For this exercise we take 11 crystals that contain gallium and tabulate their Poisson's ratio, Debye temperature and estimated Vickers hardness, values that were calculated with PET-OMAD-S using UPET.

| crystal | structure | Poisson's ratio | elastic Debye temperature (K) | estimated Vickers hardness (GPa) |
|---|---|---|---|---|
| Al2Ga3InSb6 | P31m | 0.2827 | 234.3 | 4 |
| Al2GaInSb4 | P-42m | 0.2717 | 244.2 | 4 |
| Ga4Sb3P | Amm2 | 0.2729 | 259.3 | 4 |
| Al2GaSbAs2 | P3m1 | 0.2687 | 306.9 | 5 |
| AlGaIn4P6 | P3m1 | 0.2939 | 320.5 | 5 |
| Ga6As5P | P3m1 | 0.2574 | 320.6 | 6 |
| Ga4SbAsP2 | Pm | 0.2635 | 321.4 | 6 |
| GaInN2 | R3m | 0.3015 | 449.7 | 10 |
| Al2GaIn3N6 | P3m1 | 0.3107 | 480.4 | 10 |
| Al2Ga3BN6 | P3m1 | 0.3380 | 599.6 | 11 |
| Ga3AlN4 | P3m1 | 0.2648 | 649.2 | 16 |

In this set of crystals, knowing the Poisson's ratio tells us little about the Debye temperature. The Poisson's ratio ranges from 0.2574 for Ga6As5P up to 0.3380 for Al2Ga3BN6.